### How crystals of space group Imma differ in density and mean nearest-neighbour distance

None of the values below were measured. The density and mean nearest-neighbour distance of these 12 crystals of space group Imma were calculated with WC in SIESTA 5.4.2. Mean atomic mass comes straight from the formula rather than from the calculations.

| crystal | density (g/cm³) | mean atomic mass (u) | mean nearest-neighbour distance (Å) |
|---|---|---|---|
| CaLi2 | 1.097 | 17.99 | 3.0489 |
| K2Li2TeS | 2.713 | 41.96 | 2.8401 |
| SrSnO3 | 6.245 | 50.87 | 2.1608 |
| TiMoN | 7.350 | 52.61 | 2.0395 |
| ZrNbN2 | 7.828 | 53.04 | 2.2330 |
| VMoN | 8.006 | 53.63 | 2.0128 |
| CaZn2 | 4.712 | 56.95 | 2.7511 |
| CaGa2 | 4.816 | 59.84 | 2.7582 |
| SrHfO3 | 7.723 | 62.82 | 2.1565 |
| HfNbN2 | 11.239 | 74.85 | 2.2175 |
| CaCd2 | 5.864 | 88.30 | 2.9901 |
| HfVMn | 10.694 | 94.79 | 2.6199 |

By and large, the larger the mean nearest-neighbour distance, the lower the density. The tendency has exceptions, among them HfVMn and TiMoN. Although the mean nearest-neighbour distance of HfVMn is larger, at 2.6199 Å against 2.0395 Å, its density is higher: 10.694 g/cm³ against 7.350 g/cm³. HfNbN2 tops the list for density with 11.239 g/cm³, while CaLi2 comes last with 1.097 g/cm³.